**Calculated volume per atom and band gap of crystals of space group Pm that contain bromine**

For 9 crystals of space group Pm that contain bromine, the table gives the volume per atom and band gap as calculated with PBE+D3(BJ) in VASP.

| crystal | volume per atom (Å³) | band gap (eV) |
|---|---|---|
| Sn2I3Br3 | 36.58 | 0.000 |
| W4As3Te2Br3 | 21.83 | 0.000 |
| Ti2I2BrCl3 | 28.58 | 0.000 |
| Ti2I3Br3 | 30.91 | 0.000 |
| Ru2Br3Cl3 | 24.31 | 0.000 |
| Ti2Br3Cl3 | 25.56 | 0.000 |
| ScNbP2Br2 | 22.71 | 0.637 |
| Ir2Br3Cl3 | 26.23 | 1.169 |
| Bi4S4Br3Cl | 26.44 | 1.865 |

No clear connection between the volume per atom and the band gap can be seen here. Calculations of this kind do not show whether all of these crystals can be made. Some of them exist only on paper.